## Mean nearest-neighbour distance and effective electron mass across sheets that contain hafnium

The mean nearest-neighbour distance and effective electron mass below are computed values. We got them with LDA in SIESTA 5.4.2, for 6 sheets that contain hafnium.

| crystal | form | mean nearest-neighbour distance (Å) | electron mass (mₑ) |
|---|---|---|---|
| HfSeS | 2 layers | 2.556 | 0.358 |
| HfPtSe3S | single layer | 2.484 | 0.406 |
| HfS2 | single layer | 2.511 | 0.377 |
| ZrHf2S6 | 2 layers | 2.513 | 0.420 |
| HfIN | 2 layers | 2.416 | 0.732 |
| HfSnO3 | 2 layers | 2.080 | 0.920 |

Now compare the effective electron mass with the mean nearest-neighbour distance. A larger effective electron mass mostly comes with a smaller mean nearest-neighbour distance. But look at ZrHf2S6 and HfPtSe3S. ZrHf2S6 has the larger effective electron mass, 0.420 mₑ against 0.406 mₑ. Yet its mean nearest-neighbour distance is larger: 2.513 Å against 2.484 Å. For the mean nearest-neighbour distance, the two ends are HfSeS at 2.556 Å and HfSnO3 at 2.080 Å.